Crystals that contain indium: density and volume per atom

The table listed the density and volume per atom of 12 crystals that contain indium, calculated with PET-OMAD-S in UPET. Mean atomic masses were taken from the composition given by each formula and were not part of the calculated results.

| crystal | structure | density (g/cm³) | volume per atom (Å³) | mean atomic mass (u) |
|---|---|---|---|---|
| InTlTe2 | I4/mcm | 7.56 | 31.540 | 143.6 |
| InSb | rock salt | 7.16 | 27.439 | 118.3 |
| AlIn5Sb4As2 | P3m1 | 5.45 | 31.444 | 103.2 |
| ZrHfIn2Si2 | P-3m1 | 8.17 | 18.829 | 92.6 |
| Al2InBSb4 | Pmm2 | 5.13 | 26.982 | 83.3 |
| In4AsP3 | I-42m | 4.99 | 26.080 | 78.4 |
| Al5In2Sb2As5 | R3m | 4.51 | 25.871 | 70.2 |
| CuInS2 | P-4m2 | 4.85 | 20.771 | 60.6 |
| AlIn2P3 | Cc | 4.10 | 23.578 | 58.3 |
| GaIn2N3 | I4/mmm | 8.10 | 11.667 | 56.9 |
| AlGa2InP4 | I-42m | 3.93 | 21.421 | 50.6 |
| Ga3InO6 | Cm | 5.98 | 11.661 | 42.0 |

- The volume per atom ranged from 11.661 Å³ for Ga3InO6 to 31.540 Å³ for InTlTe2.
- The crystals with the higher mean atomic mass generally also had the larger volume per atom.
- An exception was ZrHfIn2Si2: its mean atomic mass of 92.6 u was higher than the 70.2 u of Al5In2Sb2As5, yet its volume per atom, 18.829 Å³, was smaller than that of Al5In2Sb2As5, 25.871 Å³.
- Divided into the 3 crystals that contain gallium and the remaining ones, the table gave mean values of volume per atom of 14.916 Å³ and 25.837 Å³.